Computed values for point defects in crystals that contain aluminium: density of states near the Fermi level, change in volume per atom and distance to the site's neighbours

This table lists the density of states near the Fermi level, change in volume per atom and distance to the site's neighbours of 9 point defects in crystals that contain aluminium. All values were calculated with PBE in Quantum ESPRESSO 7.5.

| crystal | crystal structure | defect | DOS within 0.4 eV of the Fermi level (states/eV per atom) | change in volume (%) | mean distance to neighbours (Å) |
|---|---|---|---|---|---|
| AlCuPt2 | P4/mmm | 12.5% Sn | 0.218 | 1.74 | 2.788 |
| AlCu | NiAs type | 25% Au | 0.278 | 7.05 | 2.828 |
| TiAl6W | P4/mmm | Sc-doped, cell of 32 atoms | 0.357 | 1.29 | 2.841 |
| ZnAl3 | Cu3Au type | Cd-doped, cell of 32 atoms | 0.389 | 1.31 | 2.914 |
| Al | fcc | 6.25% In | 0.400 | 4.01 | 2.960 |
| MgAl | R-3m | Sn-doped, cell of 32 atoms | 0.439 | 1.61 | 3.114 |
| Al2NiAgRu | I4mm | Ir-doped, cell of 25 atoms | 0.449 | 0.21 | 2.696 |
| Ti6Al16Ir7 | Fm-3m | Zr-doped, cell of 29 atoms | 0.467 | 0.80 | 3.088 |
| Al2Mo4CN | P-3m1 | 25% Zn | 0.705 | -0.38 | 2.879 |

The density of states near the Fermi level and the change in volume per atom tend to move in opposite directions in this table. A crystal with a higher density of states near the Fermi level will most often have a smaller change in volume per atom. A few may break the pattern. The trend does not hold for every pair. Compare Al with 6.25% In with Sc-doped TiAl6W. The density of states near the Fermi level of Al with 6.25% In is 0.400 states/eV per atom, that of Sc-doped TiAl6W is 0.357 states/eV per atom. But the change in volume per atom of Al with 6.25% In is larger, at 4.01 % against 1.29 %. Which crystal has the largest change in volume per atom? It is AlCu with 25% Au, at 7.05 %. The smallest belongs to Al2Mo4CN with 25% Zn, at -0.38 %.